For 6 crystals of space group R3m, the table reports the mean nearest-neighbour distance and density of states at the Fermi level, computed at the r2SCAN level in the unnamed plane-wave code. The mean atomic mass is not a calculated result. It follows directly from the chemical formula.

| crystal | mean atomic mass (u) | mean nearest-neighbour distance (Å) | DOS at the Fermi level (states/eV per atom) |
|---|---|---|---|
| Al4SiC2 | 23 | 2.1188 | 0.399 |
| Al4GeC2 | 29 | 2.1219 | 0.235 |
| Al4SnC2 | 36 | 2.1488 | 0.205 |
| Be2Pb2As3P | 86 | 2.4007 | 0.087 |
| Mg2Pb2As3P | 90 | 2.6061 | 0.053 |
| Zn2Pb2As3P | 100 | 2.5217 | 0.098 |

Al4SiC2 shows the highest density of states at the Fermi level in the set, 0.399 states/eV per atom, while Mg2Pb2As3P shows the lowest, 0.053 states/eV per atom. In general, a larger mean nearest-neighbour distance is accompanied by a lower density of states at the Fermi level, with some exceptions. One case that departs from this is Zn2Pb2As3P, whose mean nearest-neighbour distance of 2.5217 Å exceeds the 2.4007 Å of Be2Pb2As3P, while its density of states at the Fermi level of 0.098 states/eV per atom is higher than the 0.087 states/eV per atom of Be2Pb2As3P. Along the series Al4SiC2 0.399 states/eV per atom, Al4GeC2 0.235 states/eV per atom, Al4SnC2 0.205 states/eV per atom, in which one element is replaced by the next one down its group, the density of states at the Fermi level decreases at each step.